# The Grüneisen parameter, band gap and linear thermal expansion coefficient at 300 K of crystals that contain gallium

The table lists the Grüneisen parameter, band gap and linear thermal expansion coefficient at 300 K of 10 crystals that contain gallium, calculated with PBEsol in VASP.

| crystal | Grüneisen parameter at 300 K | band gap (eV) | linear thermal expansion at 300 K (×10⁻⁶/K) |
|---|---|---|---|
| SrGa4 (Fmmm) | 1.6 | 0.0 | 19 |
| ScGaCu2 (Heusler) | 2.1 | 0.0 | 16 |
| LiGa2Rh (Heusler) | 1.9 | 0.0 | 15 |
| GaTlAsP (R3m) | 0.8 | 0.0 | 6 |
| Ga4SbAs2P (R3m) | 0.8 | 0.0 | 6 |
| Ga4SbAs3 (P3m1) | 0.7 | 0.0 | 6 |
| Ga4AsP3 (R3m) | 0.7 | 1.2 | 5 |
| Al3GaSb4 (P-4m2) | 0.6 | 0.8 | 5 |
| GaAl3As4 (R3m) | 0.6 | 1.2 | 5 |
| Sc2GaCu3O6 (C2/m) | 0.5 | 2.1 | 3 |

- In most pairs of crystals, the one whose Grüneisen parameter is larger also has the larger linear thermal expansion coefficient at 300 K.
- One departure from the trend concerns ScGaCu2 and SrGa4. The Grüneisen parameter is 2.1 for ScGaCu2 and 1.6 for SrGa4, while the linear thermal expansion coefficient at 300 K is 16 ×10⁻⁶/K and 19 ×10⁻⁶/K respectively, so the linear thermal expansion coefficient at 300 K of ScGaCu2 is smaller.
- The 5 crystals that contain arsenic have a mean Grüneisen parameter of 0.7. For the others, the mean is 1.3.